The table below lists the distance to the site's neighbours, maximum gap near the Fermi level and change in volume per atom of 14 bismuth-doped crystals. All values were calculated with PBE using GPAW.

```
crystal	crystal structure	defect	mean distance to neighbours (Å)	max. gap near the Fermi level (eV)	change in volume (%)
Zn2TeSe	P-4m2	Bi-doped, cell of 32 atoms	2.663	0.47	0.6
SiGe	Pmma	Bi-doped, cell of 32 atoms	2.699	0.27	2.1
ZrSiC2	P6_3mc	Bi-doped, cell of 32 atoms	2.264	0.32	1.3
CaF2	Pnma	Bi-doped, cell of 24 atoms	2.569	4.00	6.6
S	P3_121	Bi-doped, cell of 27 atoms	2.565	0.88	2.6
HfGeO4	P6_3mc	Bi-doped, cell of 36 atoms	2.090	3.14	3.5
SiC	I-4m2	Bi-doped, +0.5% biaxial strain in the (001) plane, cell of 32 atoms	2.168	1.35	2.3
Al2Ga3As5	R3m	Bi-doped, cell of 30 atoms	2.688	0.31	2.2
HfSnO4	Cmmm	Bi-doped, +1.6% biaxial strain in the (100) plane, cell of 24 atoms	2.237	1.50	1.6
Si7Sn	P-43m	Bi-doped, cell of 32 atoms	2.734	0.24	2.2
SiPbC2	R3m	Bi-doped, −1% biaxial strain in the (0001) plane, cell of 28 atoms	2.258	0.28	1.1
MnS	R-3m	Bi-doped, cell of 28 atoms	2.768	0.63	3.3
PbSe	rock salt	Bi-doped, cell of 32 atoms	3.033	0.25	-0.3
GeO2	P4_12_12	Bi-doped, cell of 24 atoms	2.127	1.95	8.0
```

Among the crystals listed, Bi-doped CaF2 has the largest maximum gap near the Fermi level, at 4.00 eV, whereas the smallest maximum gap near the Fermi level, 0.24 eV, belongs to Bi-doped Si7Sn. In general, a larger change in volume per atom is accompanied by a larger maximum gap near the Fermi level, although the relation is not strict. An exception is provided by Bi-doped Si7Sn and Bi-doped Zn2TeSe. The change in volume per atom is larger for Bi-doped Si7Sn, at 2.2 % compared with 0.6 %, yet the maximum gap near the Fermi level of Bi-doped Si7Sn is smaller, at 0.24 eV compared with 0.47 eV.